Results for crystals of space group C2/c: net spin moment per atom and band gap

Each row of the table is one of 10 crystals of space group C2/c. The columns hold net spin moment per atom and band gap, and these were computed in the unnamed code with PBE.

| crystal | net moment per atom (μB) | band gap (eV) |
|---|---|---|
| FeHO2 | 0.00 | 0.422 |
| KFeTe2 | 0.00 | 0.266 |
| TiVO4 | 0.17 | 0.000 |
| Co4B3 | 0.18 | 0.000 |
| FeSiO3 | 0.80 | 0.000 |
| FeGeO3 | 0.80 | 0.000 |
| Ba2MnO3 | 0.83 | 0.709 |
| Cr2Br5 | 1.00 | 0.243 |
| Cr2Cl5 | 1.00 | 0.258 |
| Cr2F5 | 1.00 | 0.329 |

The band gap falls steadily along Cr2F5 0.329 eV, Cr2Cl5 0.258 eV, Cr2Br5 0.243 eV. Each step replaces one element by the next one down its group. The net spin moment per atom does not follow the band gap in any obvious way. Neither one rises or falls with the other across the table. The band gaps here come from PBE, and such band gaps are usually smaller than measured ones.